For 8 films with (111) faces, the minimum direct gap, ionisation energy, mean nearest-neighbour distance and surface energy were obtained from PBEsol calculations in VASP 6.6.1 and are collected in the following table.

\begin{tabular}{lrrrrrr}
\hline
crystal & crystal structure & film & minimum direct gap (eV) & ionisation energy (eV) & mean nearest-neighbour distance (Å) & surface energy (J/m²) \\
\hline
SrF2(111) & fluorite & 6.6 Å & 6.5 & 7.71 & 2.466 & 0.378 \\
PbF2(111) & fluorite & 3.4 Å & 4.3 & 6.73 & 2.537 & 0.339 \\
Li2Te(111) & antifluorite & 3.7 Å & 3.1 & 4.75 & 2.737 & 0.293 \\
Li2O(111) & antifluorite & 13.2 Å & 3.0 & 3.95 & 1.983 & 0.598 \\
Cs2TiCl6(111) & Fm-3m & 11.8 Å & 2.3 & 6.61 & 2.608 & 0.069 \\
CeO2(111) & fluorite & 12.5 Å & 2.0 & 6.33 & 2.315 & 0.800 \\
Rb2Se(111) & antifluorite & 9.2 Å & 2.0 & 3.10 & 3.441 & 0.152 \\
Cs2SnI6(111) & Fm-3m & 6.7 Å & 0.6 & 5.69 & 3.095 & 0.059 \\
\hline
\end{tabular}

Of all entries, CeO2(111) shows the highest surface energy (0.800 J/m²) and Cs2SnI6(111) the lowest (0.059 J/m²). In most cases, the mean nearest-neighbour distance is smaller where the surface energy is higher. This tendency does not hold for Li2Te(111) and Cs2TiCl6(111). Although Li2Te(111) has the higher surface energy of the two (0.293 J/m² against 0.069 J/m²), its mean nearest-neighbour distance, 2.737 Å, is larger than that of Cs2TiCl6(111), 2.608 Å.